## Computed density of states near the Fermi level and defect formation energy of point defects in crystals that contain copper

For 16 point defects in crystals that contain copper, the density of states near the Fermi level and defect formation energy were calculated with PBE using VASP 6.6.1, and the results are collected in the table.

| crystal | crystal structure | defect | DOS within 0.4 eV of the Fermi level (states/eV per atom) | defect formation energy (eV) |
|---|---|---|---|---|
| La2CuAgSb4 | P-4m2 | Sb vacancy (site 2 of 3), cell of 31 atoms | 0.28 | 1.207 |
| CuAu2 | P-3m1 | H interstitial, cell of 28 atoms | 0.29 | 0.511 |
| Al5CuWMo | P4/mmm | Mo-on-Al antisite (next to 8 Al and 4 W), cell of 32 atoms | 0.30 | 1.291 |
| Cu | fcc | Cu interstitial, cell of 28 atoms | 0.31 | 4.537 |
| LiCu3 | I4/mmm | Cu vacancy (site 1 of 2), −0.5% biaxial strain in the (110) plane, cell of 31 atoms | 0.32 | 0.942 |
| Al3NiCuIr | P4mm | Al-on-Ni antisite, cell of 24 atoms | 0.32 | 2.315 |
| Cu2Au | CdI2 type | Cu-on-Au antisite, cell of 27 atoms | 0.33 | −0.062 |
| Al2Cu | C2/m | C interstitial, cell of 37 atoms | 0.34 | 1.376 |
| SrCaCu2O4 | I4/mmm | Sr vacancy, cell of 31 atoms | 0.39 | 7.159 |
| Mg3Cu3As4 | P-43m | Mg interstitial, cell of 41 atoms | 0.42 | −2.151 |
| LiZr4CuS8 | F-43m | Cu-on-S antisite (next to 1 Li and 3 Zr), cell of 28 atoms | 0.43 | 3.892 |
| BaGa4Cu3 | P4/mmm | Cu vacancy (5-fold site), cell of 31 atoms | 0.44 | 0.255 |
| Al4CuRh | I422 | Cu vacancy, cell of 23 atoms | 0.44 | 1.091 |
| CuW | P4/mmm | W vacancy, cell of 31 atoms | 0.76 | 2.261 |
| Zr5CuSn3 | P6_3/mcm | Sn vacancy, cell of 35 atoms | 0.90 | 3.801 |
| TiCuW | P3m1 | W-on-Ti antisite, cell of 27 atoms | 1.01 | −0.045 |

In this table, the defect formation energy and the density of states near the Fermi level showed no clear relation. The highest density of states near the Fermi level in the table was found for the W-on-Ti antisite in TiCuW (1.01 states/eV per atom), the lowest density of states near the Fermi level for the Sb vacancy in La2CuAgSb4 (0.28 states/eV per atom).

Each defect was neutral, and its energy was calculated for exchange of atoms with the pure elements.